Values of mean nearest-neighbour distance, density and formation energy were calculated for 13 crystals that contain tantalum using PET-OMat-S in UPET 0.3.1 and are tabulated here. Mean atomic masses are taken from the chemical formulas, not from the calculations.

<table>
<tr><th>crystal</th><th>mean nearest-neighbour distance (Å)</th><th>mean atomic mass (u)</th><th>density (g/cm³)</th><th>formation energy (eV/atom)</th></tr>
<tr><td>Ti3TaSi8 (C222)</td><td>2.5420</td><td>45.77</td><td>5.32</td><td>-0.54</td></tr>
<tr><td>Ta2NbV2C5 (Immm)</td><td>2.1640</td><td>61.67</td><td>9.73</td><td>-0.51</td></tr>
<tr><td>Mg2ScTa (Pmm2)</td><td>2.9512</td><td>68.63</td><td>5.47</td><td>0.25</td></tr>
<tr><td>HfTiTaN3 (P3m1)</td><td>2.1906</td><td>74.89</td><td>11.61</td><td>-1.51</td></tr>
<tr><td>Zr2Ta3N5 (R-3m)</td><td>2.2270</td><td>79.53</td><td>11.68</td><td>-1.28</td></tr>
<tr><td>Ta3NbC4 (Pmmm)</td><td>2.2271</td><td>85.47</td><td>12.58</td><td>-0.61</td></tr>
<tr><td>Ta4MoC5 (R-3m)</td><td>2.2203</td><td>87.98</td><td>13.20</td><td>-0.48</td></tr>
<tr><td>Ta3Si4As2 (C222)</td><td>2.5885</td><td>89.45</td><td>9.63</td><td>-0.31</td></tr>
<tr><td>ZrHf2Ta3N6 (P-62m)</td><td>2.2217</td><td>89.59</td><td>13.28</td><td>-1.45</td></tr>
<tr><td>Hf2TaNbSi4 (Pmmm)</td><td>2.6322</td><td>92.90</td><td>9.17</td><td>-0.35</td></tr>
<tr><td>TaGaSi (P3_212)</td><td>2.6407</td><td>92.92</td><td>9.81</td><td>-0.26</td></tr>
<tr><td>TiTa3Ru4 (Cmmm)</td><td>2.6889</td><td>124.37</td><td>13.23</td><td>-0.43</td></tr>
<tr><td>TaVW2 (P2/m)</td><td>2.7104</td><td>149.89</td><td>15.57</td><td>-0.05</td></tr>
</table>

Of the crystals in the table, Mg2ScTa has the largest mean nearest-neighbour distance, at 2.9512 Å, and Ta2NbV2C5 has the smallest mean nearest-neighbour distance, at 2.1640 Å. Ranked by formation energy, the crystals largely follow the same ranking in mean nearest-neighbour distance, but the match is not exact. Compare Ta2NbV2C5 and Zr2Ta3N5: the formation energy is -0.51 eV/atom for Ta2NbV2C5 and -1.28 eV/atom for Zr2Ta3N5, so Ta2NbV2C5 has the higher formation energy. Its mean nearest-neighbour distance is nevertheless smaller, at 2.1640 Å against 2.2270 Å.